Here we compare 8 crystals of space group P6_3/mmc that contain oxygen by their birefringence and band gap. The values are not measured but calculated, with PBEsol in VASP.

| crystal | birefringence, extraordinary less ordinary index | band gap (eV) |
|---|---|---|
| K3Mo2BrO7 | 0.040 | 3.1 |
| LaAlO3 | −0.050 | 3.4 |
| LaAgO2 | −0.073 | 3.0 |
| KMgBO3 | −0.074 | 4.1 |
| LaCuO2 | −0.113 | 2.4 |
| LiYO2 | −0.236 | 3.4 |
| LiLaO2 | −0.274 | 3.1 |
| LiScO2 | −0.296 | 3.7 |

Knowing the birefringence of a crystal in this table tells us little about its band gap.